**Computed values for crystals of space group P-4m2: density and volume per atom**

The following table holds the density and volume per atom of 7 crystals of space group P-4m2. The values come from calculations in VASP 6.6.1 with LDA. Unlike the other columns, the mean atomic mass needs no calculation. The formula gives it.

```
crystal     density (g/cm³)  volume per atom (Å³)  mean atomic mass (u)
In2BiSb                6.59                  35.3                140.09
InCuTe2                6.25                  28.8                108.39
AlGa2Sb4As             5.14                  29.4                 91.05
RbGaCuAs2              4.88                  25.1                 73.72
AlBSb2                 5.10                  22.9                 70.33
CaHfNi2C2              7.29                  13.7                 60.00
RbGaCuP2               4.03                  23.1                 56.14
```

- For In2BiSb the volume per atom is 35.3 Å³. No crystal in the table goes above that. For CaHfNi2C2 it is 13.7 Å³, and none goes below.
- There is a trend here. As the volume per atom goes up, the mean atomic mass tends to go up too. Expect some exceptions.
- The trend does not hold for every pair. Compare AlGa2Sb4As with InCuTe2. The volume per atom of AlGa2Sb4As is 29.4 Å³, that of InCuTe2 is 28.8 Å³. But the mean atomic mass of AlGa2Sb4As is lower, at 91.05 u against 108.39 u.
- Look at the 3 crystals that contain antimony. On average their volume per atom is 29.2 Å³. For all the others it is 22.7 Å³.

Keep in mind that LDA tends to underestimate volumes a little. So its densities are slightly too high.